Densities computed for crystals of two elements

The following table gives calculated densities for 13 crystals of two elements. The calculations used BLYP and were carried out with VASP 6.6.1. The column of mean atomic mass is computed from composition, not from the calculations.

```
crystal             density (g/cm³)  mean atomic mass (u)
CaH4 (Pm-3m)                    1.0                     9
CdSe (rock salt)                6.2                    96
Cu3Au (Cu3Au type)             11.1                    97
GaP (wurtzite)                  3.8                    50
PdPt (R-3m)                    15.2                   151
CuAu (R-3m)                    13.0                   130
PtSe (WC type)                 10.9                   137
ZnCu (CsCl type)                7.7                    64
TaN (P-62m)                    13.5                    97
CuO (P4_2/mmc)                  5.6                    40
CdSe (wurtzite)                 5.0                    96
HfN (zinc blende)              10.5                    96
WC (Cmmm)                      12.7                    98
```

The density ranges from 1.0 g/cm³ for CaH4 to 15.2 g/cm³ for PdPt. Across the table, the density mostly rises with the mean atomic mass, though not in every case.

The tendency does not hold for PtSe and TaN. Although the mean atomic mass of PtSe is higher (137 u compared with 97 u), its density, 10.9 g/cm³, is lower than that of TaN, 13.5 g/cm³. That PtSe is less dense than TaN while having heavier atoms is explained by the space they occupy. Each atom of PtSe takes up 20.8 Å³, against 12.0 Å³ in TaN. Another exception is found for CdSe (wurtzite) and ZnCu. Of the two, CdSe (wurtzite) has the higher mean atomic mass, at 96 u against 64 u, while its density (5.0 g/cm³) is lower than that of ZnCu (7.7 g/cm³). Density is the mean atomic mass divided by the volume per atom. For CdSe (wurtzite) the volume per atom is 31.8 Å³ and for ZnCu it is 13.8 Å³, and this larger volume makes CdSe (wurtzite) less dense than ZnCu despite its heavier atoms. Cu3Au and CdSe (wurtzite) differ little in the mean atomic mass, at 97 u and 96 u, but their density, 11.1 g/cm³ and 5.0 g/cm³, is distinctly different.